Each of the 7 films with (110) faces in this table has its ionisation energy and surface energy from a PBEsol calculation run in GPAW.

```json
[
  {"crystal": "Rb4HCl3(110)", "crystal structure": "P4/mmm", "film": "16.1 Å", "ionisation energy (eV)": 3.91, "surface energy (J/m²)": 0.1},
  {"crystal": "RbBr(110)", "crystal structure": "CsCl type", "film": "17.3 Å", "ionisation energy (eV)": 5.26, "surface energy (J/m²)": 0.2},
  {"crystal": "MgZnO2(110)", "crystal structure": "P4/mmm", "film": "6.4 Å", "ionisation energy (eV)": 4.54, "surface energy (J/m²)": 0.9},
  {"crystal": "Al3Sb2P(110)", "crystal structure": "Cmc2_1", "film": "12.5 Å", "ionisation energy (eV)": 5.18, "surface energy (J/m²)": 0.7},
  {"crystal": "ZnTe(110)", "crystal structure": "zinc blende", "film": "6.4 Å", "ionisation energy (eV)": 5.22, "surface energy (J/m²)": 0.4},
  {"crystal": "HfSnS4(110)", "crystal structure": "Imma", "film": "10.2 Å", "ionisation energy (eV)": 6.23, "surface energy (J/m²)": 0.4},
  {"crystal": "MgO(110)", "crystal structure": "rock salt", "film": "4.5 Å", "ionisation energy (eV)": 4.48, "surface energy (J/m²)": 2.5}
]
```

- Across the table, ionisation energies run from 3.91 eV for Rb4HCl3(110) to 6.23 eV for HfSnS4(110).
- No clear link between ionisation energy and surface energy emerges from these rows.
- A close match in ionisation energy does not guarantee one in surface energy. MgZnO2(110) (4.54 eV) and MgO(110) (4.48 eV) show this, with surface energies of 0.9 J/m² and 2.5 J/m².